### Lattice parameter a and density of crystals of space group P4mm that contain nitrogen, calculated values

The following table gives lattice parameter a and density for 12 crystals of space group P4mm that contain nitrogen. The values were obtained from PBEsol calculations performed with VASP. The values of mean atomic mass derive from the composition, not from the calculations.

```
crystal    mean atomic mass (u)  a (Å)  density (g/cm³)
YSc4BN6                   30.30  3.224             4.43
Sc2AlInN4                 35.97  3.155             5.45
Y2ScAlN4                  38.22  3.308             5.12
ScGa2InN4                 44.41  3.158             6.83
TiNb5CN5                  49.54  3.085             7.90
ZrNbCN                    52.54  3.191             7.58
ZrNb5CN5                  53.15  3.126             8.16
Nb3Mo3CN5                 54.05  3.019             8.77
BaNbNO2                   55.25  4.037             6.48
HfNb5CN5                  60.42  3.118             9.33
Ba2VBiN4                  73.83  4.021             6.96
Hf3Nb3CN5                 74.69  3.148            11.24
```

As a rule, though not without exception, the crystals with a higher density show a smaller lattice parameter a. The tendency does not hold for BaNbNO2 compared with YSc4BN6. Although the density of BaNbNO2 is higher, 6.48 g/cm³ as opposed to 4.43 g/cm³, its lattice parameter a of 4.037 Å is larger than the 3.224 Å of YSc4BN6. A mean lattice parameter a of 3.115 Å is found for the 6 entries that contain carbon, as against 3.484 Å for the others.